This table gives the densities of states near the Fermi level of 14 crystals of two elements. The values are results of calculations with AM05 in SIESTA 5.4.2. The structures used here come from an earlier relaxation with PBEsol. The column for mean atomic mass is taken from the formula alone, not from the calculations.

| crystal | mean atomic mass (u) | DOS within 0.2 eV of the Fermi level (states/eV per atom) |
|---|---|---|
| LaB6 (Pm-3m) | 29.1 | 0.13 |
| ScN (rock salt) | 29.5 | 0.03 |
| V5S4 (I4/m) | 42.6 | 0.59 |
| ZrV2 (cubic Laves) | 64.4 | 1.89 |
| Nb2C (CdI2 type) | 65.9 | 0.48 |
| Cu3Se2 (P-42_1m) | 69.7 | 0.82 |
| Ni3Sb (P6_3/mmc) | 74.5 | 0.80 |
| TaN (P-62m) | 97.5 | 0.10 |
| Sb3Se2 (P-42_1m) | 104.6 | 0.36 |
| YIn3 (Cu3Au type) | 108.3 | 0.47 |
| La3Sc (Imm2) | 115.4 | 1.65 |
| LaIn3 (Cu3Au type) | 120.8 | 0.53 |
| Ta2C (CdI2 type) | 124.6 | 0.23 |
| Au3Se2 (P-42_1m) | 149.8 | 0.72 |

The density of states near the Fermi level reaches its maximum for ZrV2 and its minimum for ScN. The two values are 1.89 states/eV per atom and 0.03 states/eV per atom. Knowing the density of states near the Fermi level of a crystal in this table does not tell us much about its mean atomic mass.